Results for films with (110) faces that contain aluminium: surface energy, mean nearest-neighbour distance and work function

I computed the surface energy, mean nearest-neighbour distance and work function of 7 films with (110) faces that contain aluminium at the PBEsol level with Quantum ESPRESSO 7.5, and the table below summarizes the values.

| crystal | crystal structure | film | surface energy (J/m²) | mean nearest-neighbour distance (Å) | work function (eV) |
|---|---|---|---|---|---|
| Al2Ru(110) | I4/mmm | 13.3 Å | 2.0 | 2.55 | 4.5 |
| TaMn2Al(110) | Heusler | 8.4 Å | 2.7 | 2.53 | 4.7 |
| TiAlRu2(110) | Heusler | 4.3 Å | 2.6 | 2.47 | 4.7 |
| ScVAl2(110) | Pmmm | 6.9 Å | 1.6 | 2.63 | 3.9 |
| Al3CuRu(110) | I4mm | 6.6 Å | 1.4 | 2.54 | 4.6 |
| Mn2ZnAl(110) | P4/mmm | 5.7 Å | 2.0 | 2.56 | 4.4 |
| Ti2TaAl3(110) | Pmmm | 6.9 Å | 2.0 | 2.73 | 4.5 |

There is a general tendency for the work function to be smaller when the mean nearest-neighbour distance is larger. The tendency does not hold for Ti2TaAl3(110) and Mn2ZnAl(110). The mean nearest-neighbour distance of Ti2TaAl3(110) is larger (2.73 Å, against 2.56 Å for Mn2ZnAl(110)). Its work function is larger (4.5 eV, against 4.4 eV).